**Calculated electron affinity, ionisation energy and band gap for films that contain niobium**

For each of 11 films that contain niobium, the electron affinity, ionisation energy and band gap were calculated with LDA in Quantum ESPRESSO and entered in the table below.

\begin{tabular}{lrrrrr}
\hline
crystal & crystal structure & film & electron affinity (eV) & ionisation energy (eV) & band gap (eV) \\
\hline
NaLiNb2O6(0001) & – & 9 Å, Na at the surface & 1.16 & 5.2 & 4.03 \\
LiNb2HO6(0001) & – & 9 Å, H at the surface & 4.79 & 8.2 & 3.42 \\
NaNbO3(11-20) & R3c & 5.4 Å & 2.56 & 5.9 & 3.38 \\
KLiNb2O6(0001) & – & 9 Å, K at the surface & 0.52 & 3.7 & 3.19 \\
NbBO4(110) & I4\_1/amd & 6.5 Å & 5.35 & 8.1 & 2.80 \\
TaNbO5(100) & Pmn2\_1 & 3.8 Å & 4.30 & 7.0 & 2.74 \\
LiNbO3(11-20) & R3c & 7.6 Å & 4.74 & 7.4 & 2.69 \\
Li2TaNbN4(010) & C2/m & 6.1 Å & 3.25 & 4.7 & 1.49 \\
NbAlO4(010) & Cmmm & 9.7 Å & 5.94 & 7.4 & 1.43 \\
Li2NbBiO6(11-20) & R-3 & 10.3 Å & 6.43 & 7.5 & 1.02 \\
NbSiC2(10-10) & P6\_3mc & 5.5 Å & 5.17 & 5.3 & 0.00 \\
\hline
\end{tabular}

Sorting the table by ionisation energy shows the electron affinity increasing for the most part. The tendency fails for LiNb2HO6(0001) relative to NbAlO4(010): the ionisation energy is higher for LiNb2HO6(0001) (8.2 eV, as against 7.4 eV), whereas the electron affinity is smaller (4.79 eV, as against 5.94 eV). Li2NbBiO6(11-20) shows the largest electron affinity in the table (6.43 eV), KLiNb2O6(0001) the smallest (0.52 eV).